For each of 9 crystals that contain chlorine, band gap, density and effective electron mass are given. These were obtained with PBE+D3(BJ), run in GPAW 26.7.0.

```
crystal     structure  band gap (eV)  density (g/cm³)  electron mass (mₑ)
Mg2ZnCl6         C2/m          4.590             2.78               0.524
MgCdCl4          P2/c          4.012             3.29               0.465
CaMgCd2Cl8     P2_1/m          3.826             3.20               0.464
TaAsCl8            P2          2.239             3.30               1.965
YTaBr4Cl4          P2          1.332             4.00               2.014
AlCuCl4          Cmmm          1.198             3.14               0.411
TaCl4            C2/m          1.052             4.43               2.147
ZrTi3N4Cl4       Cmm2          0.835             3.48               0.434
LaVAs2Cl2          Pm          0.378             4.69               0.596
```

A tendency is seen: as the band gap rises, the density mostly falls. Compare MgCdCl4 (band gap 4.012 eV, density 3.29 g/cm³) with AlCuCl4 (band gap 1.198 eV, density 3.14 g/cm³). MgCdCl4 has the larger band gap, yet the higher density. The mean density is 3.09 g/cm³ for the 3 crystals that contain magnesium and 3.84 g/cm³ for all others.